For 11 crystals that contain titanium, mean nearest-neighbour distance and effective electron mass were computed at the PBEsol level using VASP and are summarized in the table. These calculations do not establish whether all of these crystals can be synthesised. Some are known only as computed structures.

```
crystal     structure  mean nearest-neighbour distance (Å)  electron mass (mₑ)
TiSi2SnO8        P3m1                                 1.67                1.00
HfTiSiGeO8      I-4m2                                 1.75                0.38
Ti3SiO8          Immm                                 1.85                1.20
TiGeO4           Pnc2                                 1.87                1.38
Lu2Ti2O7        Fd-3m                                 2.00                0.94
Ca2TiSnO6        I4/m                                 2.05                0.71
Sr2ZrTiO6        P4mm                                 2.08                0.63
KLaTiO4        P4/nmm                                 2.11                0.80
Ba2HfTiO6      P4/mmm                                 2.18                0.62
TiZnCu2S4       I-42m                                 2.28                1.08
TiZnI6            R-3                                 2.74                1.08
```

The data give no consistent trend linking mean nearest-neighbour distance to effective electron mass.